Results for films with (10-10) faces: surface energy, mean nearest-neighbour distance and work function

The table below lists the surface energy, mean nearest-neighbour distance and work function of 13 films with (10-10) faces. All values were calculated with PBEsol in GPAW.

```
crystal            crystal structure    film  surface energy (J/m²)  mean nearest-neighbour distance (Å)  work function (eV)
Si2GeC(10-10)                 P6_3mc  11.8 Å                   0.40                                2.024                 5.0
MoP(10-10)                 NiAs type   8.3 Å                   1.78                                2.375                 4.8
ZnAl2(10-10)               CdI2 type   9.7 Å                   1.02                                2.689                 4.2
Na2Li4InSb(10-10)               R-3m   4.2 Å                   0.55                                2.820                 2.6
Cd(10-10)                        hcp   7.6 Å                   0.55                                2.926                 4.2
MoSiC2(10-10)                 P6_3mc   8.0 Å                   1.80                                1.886                 4.6
ZrNbC2(10-10)                   R-3m   5.6 Å                   3.73                                2.067                 3.9
LiYSi(10-10)                   P-62m  12.0 Å                   1.47                                2.734                 2.9
In2BiTe3(10-10)                P-3m1   7.7 Å                   0.38                                2.993                 4.2
CrPtSb2(10-10)                 P-3m1  10.7 Å                   0.84                                2.694                 4.7
ScHf2C3(10-10)                 P-3m1   8.5 Å                   3.90                                2.173                 3.9
TaVC2(10-10)                    R-3m   5.3 Å                   3.64                                1.964                 4.3
AlGa(10-10)                     R-3m  10.0 Å                   0.74                                2.775                 4.2
```

At the upper end of the mean nearest-neighbour distance values is In2BiTe3(10-10), with 2.993 Å. At the lower end is MoSiC2(10-10), with 1.886 Å. The surface energy and the mean nearest-neighbour distance mostly move in opposite directions. A crystal with a higher surface energy usually has a smaller mean nearest-neighbour distance. Compare LiYSi(10-10) and Si2GeC(10-10): the surface energy is higher for LiYSi(10-10) (1.47 J/m² as opposed to 0.40 J/m²), yet the mean nearest-neighbour distance of LiYSi(10-10) is larger, at 2.734 Å against 2.024 Å. Two crystals with nearly equal surface energy are MoP(10-10) (1.78 J/m²) and MoSiC2(10-10) (1.80 J/m²). Their mean nearest-neighbour distance still differs clearly: 2.375 Å for MoP(10-10), 1.886 Å for MoSiC2(10-10).